Films that contain germanium compared by surface energy, ionisation energy and mean nearest-neighbour distance

The following table gathers the surface energy, ionisation energy and mean nearest-neighbour distance of 10 films that contain germanium. All values come from calculations with PBEsol, carried out in GPAW 26.7.0.

```
crystal,crystal structure,film,surface energy (J/m²),ionisation energy (eV),mean nearest-neighbour distance (Å)
SiGeO4(100),P2_1,4.3 Å,0.4,8.4,1.66
GeO2(100),P4_32_12,7.5 Å,0.4,7.5,1.76
Al4GeO8(001),C2/m,22.7 Å,1.7,6.7,1.80
MgGeO3(100),C2/m,16.0 Å,0.9,6.6,1.87
Cs2GeCl6(111),Fm-3m,11.8 Å,0.1,6.5,2.59
ZnGeN2(010),P2_1/c,6.4 Å,1.4,5.8,1.85
Si2GeC(100),Pmn2_1,8.2 Å,0.8,4.9,2.00
Si2Ge5C(11-20),P3m1,7.5 Å,0.5,4.9,2.23
ZrPtGe(110),half-Heusler,10.8 Å,2.1,4.0,2.59
Sr2Ca2SiGe(100),Pmn2_1,7.4 Å,0.8,3.0,2.95
```

The mean nearest-neighbour distance ranges from 1.66 Å for SiGeO4(100) up to 2.95 Å for Sr2Ca2SiGe(100). In most cases, a crystal with a larger mean nearest-neighbour distance has a lower ionisation energy, though this should be read as a tendency rather than a strict rule. Looking closely, Cs2GeCl6(111) and Si2GeC(100) do not fit the pattern. The mean nearest-neighbour distance is 2.59 Å for Cs2GeCl6(111) and 2.00 Å for Si2GeC(100), while the ionisation energy is 6.5 eV for Cs2GeCl6(111) and 4.9 eV for Si2GeC(100), so the ionisation energy of Cs2GeCl6(111) is higher.